# The lattice parameter a, longitudinal speed of sound and Poisson's ratio of crystals of space group I-42m that contain tellurium

What follows is a table of lattice parameter a, longitudinal speed of sound and Poisson's ratio for 7 crystals of space group I-42m that contain tellurium, all of it calculated with Stillinger-Weber in LAMMPS.

<table>
<tr><th>crystal</th><th>a (Å)</th><th>longitudinal speed of sound (km/s)</th><th>Poisson's ratio</th></tr>
<tr><td>Hg4Te3Se</td><td>6.3665</td><td>2.82</td><td>0.3456</td></tr>
<tr><td>Zn4Te3Se</td><td>5.9928</td><td>4.21</td><td>0.3238</td></tr>
<tr><td>Hg4TeS3</td><td>6.0042</td><td>3.35</td><td>0.3457</td></tr>
<tr><td>Cd4TeSeS2</td><td>6.0353</td><td>4.22</td><td>0.2555</td></tr>
<tr><td>Zn4TeSeS2</td><td>5.6768</td><td>5.14</td><td>0.3132</td></tr>
<tr><td>ZnCdHg2Te4</td><td>6.3643</td><td>3.11</td><td>0.3304</td></tr>
<tr><td>Zn4TeSe2S</td><td>5.7319</td><td>4.86</td><td>0.3080</td></tr>
</table>

Crystals with a larger lattice parameter a mostly turn out to have a lower longitudinal speed of sound. Cd4TeSeS2 and Zn4Te3Se break the pattern. With 6.0353 Å, Cd4TeSeS2 has the larger lattice parameter a (against 5.9928 Å for Zn4Te3Se), while its longitudinal speed of sound of 4.22 km/s is higher than the 4.21 km/s of Zn4Te3Se. Zn4TeSeS2 has the highest longitudinal speed of sound here (5.14 km/s), while Hg4Te3Se sits at the other end with 2.82 km/s.